This table covers 7 crystals of space group Amm2. Their minimum optical phonon frequency, formation energy and maximum zone-centre phonon frequency without LO shift were calculated in SevenNet at the SevenNet-0 level.

\begin{tabular}{lrrr}
\hline
crystal & min. optical phonon at Γ (cm⁻¹) & formation energy (eV/atom) & max. phonon at Γ, no LO shift (cm⁻¹) \\
\hline
Ba2SrTi3O9 & 63.06 & -3.1506 & 761 \\
Rb2CuAuO4 & 53.74 & -0.9140 & 587 \\
Ta2WN3 & 82.81 & -0.6987 & 489 \\
Nb3Mo2CN4 & 81.66 & -0.6147 & 534 \\
TaCo5IrMo & 67.85 & -0.2180 & 241 \\
CoIr3Ru2 & 38.75 & 0.0407 & 195 \\
In2Cu3Bi & 24.34 & 0.1432 & 182 \\
\hline
\end{tabular}

Across the table, maximum zone-centre phonon frequency without LO shift and formation energy mostly move in opposite directions, a higher maximum zone-centre phonon frequency without LO shift usually meaning a lower formation energy. Compare Nb3Mo2CN4 and Ta2WN3: Nb3Mo2CN4 has the higher maximum zone-centre phonon frequency without LO shift, 534 cm⁻¹ against 489 cm⁻¹, yet its formation energy of −0.6147 eV/atom is higher than the −0.6987 eV/atom found for Ta2WN3. In this set, the formation energy is highest for In2Cu3Bi (0.1432 eV/atom) and lowest for Ba2SrTi3O9 (−3.1506 eV/atom).